The table below gives calculated density of states near the Fermi level and substitution energy for 21 nickel-doped crystals, obtained with PBEsol as implemented in Quantum ESPRESSO.

```
crystal     crystal structure                                                               defect  DOS within 0.4 eV of the Fermi level (states/eV per atom)  substitution energy (eV)
TaAlCoRu                 P4mm                                           Ni-doped, cell of 32 atoms                                                       0.66                      0.68
LiAl2AgPd4               R-3m                                           Ni-doped, cell of 32 atoms                                                       0.42                     -0.11
AuPt                     R-3m                                           Ni-doped, cell of 32 atoms                                                       0.73                      0.27
TaCo2Ru                P4/mmm                                           Ni-doped, cell of 32 atoms                                                       1.01                     -0.26
CuSe2                    Pa-3                                           Ni-doped, cell of 24 atoms                                                       0.55                     -0.61
TiCo2             cubic Laves                                           Ni-doped, cell of 24 atoms                                                       1.38                     -0.03
Al3CuPt                  P3m1                                           Ni-doped, cell of 30 atoms                                                       0.20                     -1.03
IrMo3                   Pm-3n                                           Ni-doped, cell of 32 atoms                                                       1.06                      0.50
LaRuSi                 P4/nmm                                           Ni-doped, cell of 24 atoms                                                       0.63                      0.17
Pt2Si                    Fmmm  Ni-doped, +1.2% biaxial strain in the (110) plane, cell of 24 atoms                                                       0.29                      0.61
Al3Ir              Cu3Au type                                           Ni-doped, cell of 32 atoms                                                       0.29                      0.99
WSiGe                  P4/nmm                                           Ni-doped, cell of 24 atoms                                                       0.35                      1.30
MnCoTe           half-Heusler                                           Ni-doped, cell of 24 atoms                                                       0.39                     -0.15
Zr2Rh                  I4/mcm                                           Ni-doped, cell of 24 atoms                                                       1.22                      0.64
SnP                 rock salt                                           Ni-doped, cell of 32 atoms                                                       0.34                      0.44
CoSi2                fluorite                                           Ni-doped, cell of 24 atoms                                                       0.31                      0.06
Au                        hcp                                           Ni-doped, cell of 36 atoms                                                       0.38                      0.37
Ru                        fcc                                           Ni-doped, cell of 27 atoms                                                       1.01                      0.16
Al6Cu2Ru                P-3m1                                           Ni-doped, cell of 36 atoms                                                       0.39                     -0.70
Fe                        bcc                                           Ni-doped, cell of 32 atoms                                                       0.93                      0.24
CoP                      Pnma                                           Ni-doped, cell of 32 atoms                                                       0.50                      0.58
```

Across these entries, substitution energy does not follow density of states near the Fermi level in any obvious way. Of the crystals listed, Ni-doped Al3CuPt has the lowest density of states near the Fermi level (0.20 states/eV per atom) and Ni-doped TiCo2 the highest (1.38 states/eV per atom).

All defects are neutral, and their energies refer to atoms exchanged with the pure elements.